Using VASP with PBE, the formation energy and volume per atom were calculated for 7 crystals of space group P6/mmm, and the results are collected in the table below.

| crystal | formation energy (eV/atom) | volume per atom (Å³) |
|---|---|---|
| TmFe6Sn6 | −0.101 | 17.41 |
| YCo4C | −0.162 | 12.05 |
| HoGa2Co3 | −0.373 | 14.78 |
| ZrMn6Ga2Sn4 | −0.104 | 16.68 |
| TiB2 | −1.062 | 8.57 |
| ErMn6Sn6 | −0.119 | 17.71 |
| LuFe6Sn6 | −0.094 | 17.34 |

Crystals with a larger volume per atom mostly have a higher formation energy as well, although this is a tendency and not a strict rule. An exception is ErMn6Sn6: its volume per atom is larger than that of LuFe6Sn6 (17.71 Å³ against 17.34 Å³), yet its formation energy is lower (−0.119 eV/atom against −0.094 eV/atom).